Table of density, minimum direct gap, effective electron mass and mean nearest-neighbour distance for crystals of space group Pmm2 that contain oxygen

Below are calculated values of density, minimum direct gap, effective electron mass and mean nearest-neighbour distance for 8 crystals of space group Pmm2 that contain oxygen. All calculations used LAK in VASP.

```
crystal    density (g/cm³)  minimum direct gap (eV)  electron mass (mₑ)  mean nearest-neighbour distance (Å)
MgZn3O4               4.84                     1.87               0.258                                1.985
KScSn2O6              5.03                     2.48               0.328                                2.080
ZrHfPb2O6             8.78                     3.06               0.345                                2.137
ZrHfSn2O6             6.80                     2.43               0.349                                2.094
ZrHfGe2O6             5.96                     2.36               0.511                                2.050
KScZr2O6              4.12                     4.40               0.830                                2.087
BaHf2PbO6             9.05                     4.27               0.892                                2.195
KScHf2O6              6.26                     4.41               0.911                                2.071
```

Crystals with a larger mean nearest-neighbour distance mostly have a higher density as well. Compare KScZr2O6 and ZrHfGe2O6. The mean nearest-neighbour distance is 2.087 Å for KScZr2O6 and 2.050 Å for ZrHfGe2O6, and the density is 4.12 g/cm³ for KScZr2O6 and 5.96 g/cm³ for ZrHfGe2O6. The crystal with the larger mean nearest-neighbour distance thus has the lower density, against the tendency. Of all entries, BaHf2PbO6 has the largest mean nearest-neighbour distance (2.195 Å). The smallest belongs to MgZn3O4 (1.985 Å).